### Calculated surface energy and band gap for films with (11-20) faces

The values in the following table are the surface energy and band gap of 10 films with (11-20) faces. I obtained them from PBE calculations carried out in VASP.

| crystal | crystal structure | film | surface energy (J/m²) | band gap (eV) |
|---|---|---|---|---|
| LiCoO2(11-20) | P6_3mc | 5.7 Å | 1.844 | 0.000 |
| Cd4Te3Se(11-20) | R3m | 6.9 Å | 0.220 | 1.414 |
| Ga2CO(11-20) | P3m1 | 8.3 Å | 1.043 | 0.000 |
| In5Sb2As2P(11-20) | R3m | 4.5 Å | 0.307 | 1.331 |
| ZrHf3CN3(11-20) | R3m | 6.5 Å | 2.923 | 0.000 |
| LaTiTaO6(11-20) | P312 | 7.9 Å | 1.070 | 2.712 |
| GaAuTeS(11-20) | R3m | 8.5 Å | 0.074 | 1.133 |
| TaNbC2(11-20) | R-3m | 6.3 Å | 3.156 | 0.000 |
| WMoC(11-20) | R3m | 7.5 Å | 3.223 | 0.000 |
| ZnSiSb2(11-20) | R3m | 4.3 Å | 0.333 | 0.669 |

On the whole, the surface energy is lower where the band gap is larger. The surface energy of LaTiTaO6(11-20) is higher than that of GaAuTeS(11-20) (1.070 J/m² against 0.074 J/m²), even though LaTiTaO6(11-20) has the larger band gap (2.712 eV against 1.133 eV). Averaged over the 4 crystals that contain carbon, the surface energy comes to 2.586 J/m², against 0.641 J/m² for the rest. The highest surface energy in the table belongs to WMoC(11-20) (3.223 J/m²), the lowest to GaAuTeS(11-20) (0.074 J/m²).